# Results for crystals of space group R-3m that contain oxygen: density, Fermi velocity and lattice parameter a

The table below lists the density, Fermi velocity and lattice parameter a of 9 crystals of space group R-3m that contain oxygen, which I calculated with LDA in SIESTA 5.4.2.

| crystal | density (g/cm³) | mean Fermi velocity (×10⁵ m/s) | a (Å) |
|---|---|---|---|
| Hf2BO | 12.948 | 6.70 | 3.281 |
| Fe2SeO | 7.117 | 2.34 | 3.247 |
| Hf2NO | 14.381 | 7.66 | 3.174 |
| Ni2SeO | 7.871 | 3.06 | 3.151 |
| MgCrO2 | 5.124 | 2.53 | 2.901 |
| TiCuO2 | 5.631 | 3.29 | 2.872 |
| CoPtO2 | 12.070 | 6.11 | 2.781 |
| CoPdO2 | 8.360 | 4.05 | 2.780 |
| CoNiO2 | 6.855 | 2.02 | 2.746 |

At one end of the range in Fermi velocity stands Hf2NO with 7.66 ×10⁵ m/s, at the other CoNiO2 with 2.02 ×10⁵ m/s. As a rough rule, the higher the density, the higher the Fermi velocity, with some exceptions. Compare Fe2SeO and TiCuO2. The density is 7.117 g/cm³ for Fe2SeO and 5.631 g/cm³ for TiCuO2, the Fermi velocity 2.34 ×10⁵ m/s and 3.29 ×10⁵ m/s. Here the crystal with the higher density has the lower Fermi velocity, contrary to the trend. CoNiO2 and MgCrO2 break the tendency too. I get a higher density for CoNiO2 (6.855 g/cm³, compared with 5.124 g/cm³ for MgCrO2), but the Fermi velocity of CoNiO2 is lower, at 2.02 ×10⁵ m/s compared with 2.53 ×10⁵ m/s. Going down the group in the series CoNiO2 2.02 ×10⁵ m/s, CoPdO2 4.05 ×10⁵ m/s, CoPtO2 6.11 ×10⁵ m/s, the Fermi velocity rises at every step.